### Minimum optical phonon frequency, formation energy, maximum zone-centre phonon frequency without LO shift and shear modulus of crystals that contain carbon: calculated values

Using UPET and PET-OMat-S, we determined the minimum optical phonon frequency, formation energy, maximum zone-centre phonon frequency without LO shift and shear modulus of 12 crystals that contain carbon. The table summarizes these results.

| crystal | structure | min. optical phonon at Γ (cm⁻¹) | formation energy (eV/atom) | max. phonon at Γ, no LO shift (cm⁻¹) | shear modulus (GPa) |
|---|---|---|---|---|---|
| VInGeC | R3m | 61.55 | 0.677 | 777 | 9.0 |
| SrHfC4 | C2/m | 90.57 | −0.006 | 1589 | 42.8 |
| Ge9C | Imm2 | 64.15 | 0.211 | 596 | 48.4 |
| MgZr4AlC2 | P-6m2 | 49.38 | −0.604 | 559 | 56.1 |
| HfTa2SiC2 | P3m1 | 79.32 | −0.614 | 629 | 59.9 |
| Si3GeSn2C4 | P3m1 | 71.92 | 0.463 | 792 | 82.9 |
| Ge7C5 | R3 | 106.09 | 0.539 | 835 | 98.8 |
| Zr5TaSi2C4 | P-3m1 | 55.70 | −0.826 | 621 | 106.8 |
| HfTi2CN2 | P3m1 | 132.11 | −1.500 | 627 | 163.4 |
| HfTi2Nb3C6 | C2/m | 137.68 | −0.741 | 710 | 172.7 |
| Ti7C3N4 | I4mm | 120.40 | −1.417 | 620 | 173.4 |
| HfTaVC3 | P-3m1 | 73.17 | −0.685 | 692 | 185.4 |

Of the crystals listed, VInGeC had the highest formation energy (0.677 eV/atom) and HfTi2CN2 the lowest (−1.500 eV/atom). The data showed a general tendency for the formation energy to be lower where the shear modulus was higher. The comparison of Ge7C5 with SrHfC4 ran counter to this: a shear modulus of 98.8 GPa against 42.8 GPa came with a formation energy of 0.539 eV/atom against −0.006 eV/atom, so the formation energy of Ge7C5 was higher.